**The density of states at the Fermi level and density of states near the Fermi level of crystals of two elements as calculated**

Below are 7 crystals of two elements with their density of states at the Fermi level and density of states near the Fermi level. All values are calculated, with PBE in GPAW 26.7.0. For the structures I relied on a prior relaxation with PBEsol.

| crystal | DOS at the Fermi level (states/eV per atom) | DOS within 0.2 eV of the Fermi level (states/eV per atom) |
|---|---|---|
| NbCo2 (cubic Laves) | 1.5 | 1.565 |
| HfCo2 (cubic Laves) | 1.4 | 1.317 |
| NiSi (Pnma) | 0.2 | 0.263 |
| TiN (P6_3/mmc) | 0.6 | 0.556 |
| TiCo2 (cubic Laves) | 1.4 | 1.355 |
| In2O (Pn-3m) | 0.5 | 0.494 |
| NiSi (P2_13) | 0.3 | 0.333 |

Of the crystals listed, NbCo2 has the highest density of states at the Fermi level (1.5 states/eV per atom) and NiSi (Pnma) the lowest density of states at the Fermi level (0.2 states/eV per atom). I find that a higher density of states at the Fermi level usually goes with a higher density of states near the Fermi level here. I split the table into the 3 crystals that contain cobalt and the others. The mean density of states at the Fermi level is 1.4 states/eV per atom for the first group and 0.4 states/eV per atom for the second.